**Calculated maximum gap near the Fermi level and maximum atomic spin moment for a set of point defects in crystals that contain aluminium**

We report the maximum gap near the Fermi level and maximum atomic spin moment of 8 point defects in crystals that contain aluminium. All values were obtained from r2SCANh calculations performed with VASP. Structural relaxation preceded the present calculations and was carried out with r2SCAN.

```
crystal    crystal structure                                            defect  max. gap near the Fermi level (eV)  max. spin moment of an atom (μB)
AlInAs2                  R3m                      In vacancy, cell of 27 atoms                                 0.7                             0.309
Al3GaInP5                R3m         P vacancy (site 2 of 5), cell of 29 atoms                                 0.6                             0.078
AlCuSe2                I-42d                        Sn-doped, cell of 32 atoms                                 0.7                             0.000
Al3GaP4                 Amm2        P vacancy (next to 4 Al), cell of 31 atoms                                 1.2                             0.090
ScAlInN3                P3m1                  N interstitial, cell of 49 atoms                                 1.6                             0.410
Al4In2P5N                 Cm  P-on-Al antisite (site 3 of 4), cell of 24 atoms                                 0.4                             0.000
AlAs             zinc blende                        Ni-doped, cell of 32 atoms                                 0.9                             1.423
AlAgTe2                I-42d                                            10% Sn                                 0.7                             0.122
```

Of all entries, the N interstitial in ScAlInN3 shows the largest maximum gap near the Fermi level, 1.6 eV, whereas the maximum gap near the Fermi level of the P-on-Al antisite in Al4In2P5N, 0.4 eV, is the smallest. In general, the maximum atomic spin moment is larger where the maximum gap near the Fermi level is larger, although the relation is not strict. A counterexample is given by the P vacancy in Al3GaP4 and the In vacancy in AlInAs2. With a maximum gap near the Fermi level of 1.2 eV, the P vacancy in Al3GaP4 exceeds the In vacancy in AlInAs2 (0.7 eV) in this respect, but its maximum atomic spin moment, 0.090 μB, is smaller than the 0.309 μB found for the In vacancy in AlInAs2.